The table lists the minimum direct gap, minimum optical phonon frequency and mean nearest-neighbour distance of 20 crystals that contain nitrogen, which we calculate with r2SCAN+D3(BJ)-ATM in the unnamed code. The mean atomic mass does not come from the calculations: it follows from the formula.

```
crystal     structure  minimum direct gap (eV)  min. optical phonon at Γ (cm⁻¹)  mean nearest-neighbour distance (Å)  mean atomic mass (u)
Ca2H3NO6        P-62m                    3.907                             88.0                                 1.31                  16.1
ZnCd2C3N6        C2/m                    2.866                             85.6                                 1.49                  34.2
BN           wurtzite                    9.018                            487.7                                 1.56                  12.4
Si3N4            P31c                    5.412                            202.6                                 1.72                  20.0
AlN          wurtzite                    4.940                            249.4                                 1.88                  20.5
Al5InN6          P31m                    3.655                            177.4                                 1.90                  27.8
Al3InN4          P3m1                    1.853                             97.6                                 1.91                  31.5
MgGeN2          I-42d                    3.240                            259.0                                 1.92                  31.2
Al2GaInN4         I-4                    2.593                            182.6                                 1.93                  36.8
Al2Ga3InN6      P-4m2                    1.923                             94.5                                 1.94                  38.5
GaN          wurtzite                    2.395                            142.3                                 1.94                  41.9
Ga3InN4            Pm                    1.393                            106.4                                 1.96                  47.5
Hf3Ge3N8         Imm2                    1.487                             83.0                                 1.96                  61.8
Sc3InN4          Pmm2                    1.884                             82.4                                 2.13                  38.2
Sc4AlN5          C2/m                    1.707                            202.4                                 2.17                  27.7
YScInN3          Imm2                    1.967                            125.1                                 2.29                  48.5
La4N2O3          Pnnm                    2.642                             26.3                                 2.40                  70.2
La4S3N2          Pnnm                    1.954                             35.2                                 2.56                  75.5
La4Se3N2         Pnnm                    1.743                             34.0                                 2.61                  91.2
La4Te3N2         Pnnm                    0.965                             30.3                                 2.69                 107.4
```

In most cases, a higher minimum optical phonon frequency goes with a lower mean atomic mass. Al2GaInN4 and Ca2H3NO6 go against this tendency. The minimum optical phonon frequency of Al2GaInN4 is higher (182.6 cm⁻¹ against 88.0 cm⁻¹), yet its mean atomic mass is higher (36.8 u against 16.1 u). Of all entries, BN shows the highest minimum optical phonon frequency (487.7 cm⁻¹) and La4N2O3 the lowest minimum optical phonon frequency (26.3 cm⁻¹). Down the group, the minimum optical phonon frequency drops step by step: La4S3N2 35.2 cm⁻¹, La4Se3N2 34.0 cm⁻¹, La4Te3N2 30.3 cm⁻¹. Among the crystals that contain lanthanum, 4 in all, the mean minimum optical phonon frequency is 31.5 cm⁻¹. For the rest it is 166.6 cm⁻¹.